### Crystals that contain cobalt, calculated maximum atomic spin moment, density of states near the Fermi level and degree of spin polarisation near the Fermi level

The table lists maximum atomic spin moment, density of states near the Fermi level and degree of spin polarisation near the Fermi level for 14 crystals that contain cobalt, calculated with PW91 in GPAW. The structures used here were relaxed with PBEsol in advance. The mean atomic mass column comes from the formula alone.

| crystal | structure | max. spin moment of an atom (μB) | mean atomic mass (u) | DOS within 0.2 eV of the Fermi level (states/eV per atom) | degree of spin polarisation (%) |
|---|---|---|---|---|---|
| FeCoB | Fmmm | 1.774 | 42 | 0.8 | 18.85 |
| CaCo2AsP | I4mm | 0.533 | 53 | 0.6 | 28.67 |
| Ti3Co5 | Im-3m | 0.797 | 55 | 1.4 | 52.53 |
| Fe4CoNi | Pm | 2.500 | 57 | 0.9 | 28.15 |
| Co6GeSnC2 | P4/mmm | 0.410 | 57 | 0.8 | 5.64 |
| CoCu | Cm | 1.567 | 61 | 0.9 | 63.53 |
| Fe6CoPd | Amm2 | 2.717 | 63 | 0.8 | 50.46 |
| Fe4CoPd | Pm | 2.673 | 65 | 0.9 | 32.12 |
| Fe2Co4GePb | P4/mmm | 2.669 | 78 | 0.7 | 35.59 |
| Co6PdPt | P4/mmm | 1.796 | 82 | 1.1 | 71.95 |
| CoCu5AgPt | Pmm2 | 1.442 | 85 | 0.7 | 57.01 |
| MnCo2Pd5 | Pm | 3.555 | 88 | 1.0 | 55.51 |
| In4CoCu3 | P3m1 | 1.272 | 89 | 0.7 | 42.71 |
| Co2W | I4/mmm | 0.317 | 101 | 1.4 | 41.83 |

No clear link between maximum atomic spin moment and degree of spin polarisation near the Fermi level appears in these data.